Band gap and lattice parameter a of crystals of space group I-4

For 13 crystals of space group I-4, the band gap and lattice parameter a were calculated with vdW-DF3-opt1, using Quantum ESPRESSO 7.5. The results are given in the following table. The mean atomic mass requires no calculation of the kind described here. It is fixed by the formula.

```
crystal,band gap (eV),mean atomic mass (u),a (Å)
LiCdAgSiSe4,1.030,71,5.7626
LiAgB2Te4,1.500,81,6.0604
LiAgB2S4,1.976,33,5.3857
Cu2ZnSnSe4,0.000,78,5.6827
Be2SiSnP4,0.800,36,5.2521
LiAgB2O4,2.633,25,4.4903
CdAgAuSiSe4,0.000,95,5.8475
Ag2AsPN4,1.154,47,4.9209
LiAgB2Se4,1.931,57,5.6626
CdCuAgSiSe4,0.176,78,5.8154
ZnInCdCuS4,0.438,61,5.5645
MgAg2GeSe4,0.421,79,5.9459
Ga4SiGeSe2,0.576,67,5.6932
```

In general, the mean atomic mass is lower where the band gap is larger. Against the tendency, LiAgB2Te4 shows a larger band gap than ZnInCdCuS4 (1.500 eV against 0.438 eV) together with a higher mean atomic mass (81 u against 61 u). For the 4 entries that contain boron, the mean band gap comes to 2.010 eV. The rest of the table averages 0.511 eV.